# Table of electron affinity, ionisation energy and minimum direct gap for films with (10-11) faces

Values of electron affinity, ionisation energy and minimum direct gap are given for 8 films with (10-11) faces. All were calculated with PBEsol in Quantum ESPRESSO.

| crystal | crystal structure | film | electron affinity (eV) | ionisation energy (eV) | minimum direct gap (eV) |
|---|---|---|---|---|---|
| Zr2Ge4SeO11(10-11) | – | 12 Å, Se at the surface | 3.8 | 6.11 | 2.309 |
| La2SO2(10-11) | P-3m1 | 12.4 Å | 2.0 | 4.86 | 2.920 |
| SrCd2As2(10-11) | P-3m1 | 10.2 Å | 3.3 | 3.87 | 0.550 |
| AlGaO3(10-11) | R-3 | 12.1 Å | 4.4 | 7.09 | 2.738 |
| Li2SnN2(10-11) | P-3m1 | 10.0 Å | 2.3 | 3.05 | 0.790 |
| SiGe3(10-11) | R-3m | 3.4 Å, H-capped | 3.1 | 5.15 | 2.026 |
| Ga2O3(10-11) | R-3c | 6.2 Å | 5.1 | 7.87 | 2.812 |
| Si(10-11) | P6_3/mmc | 10.3 Å, H-capped | 3.9 | 4.58 | 1.058 |

Where the ionisation energy is higher, the electron affinity is mostly larger as well. An exception is La2SO2(10-11): its ionisation energy is higher than that of SrCd2As2(10-11) (4.86 eV against 3.87 eV), but its electron affinity is smaller (2.0 eV against 3.3 eV). A further exception is SiGe3(10-11): its ionisation energy is higher than that of Si(10-11) (5.15 eV against 4.58 eV), yet its electron affinity is smaller (3.1 eV against 3.9 eV). La2SO2(10-11) has the smallest electron affinity in the table, at 2.0 eV. The largest electron affinity, 5.1 eV, is found for Ga2O3(10-11).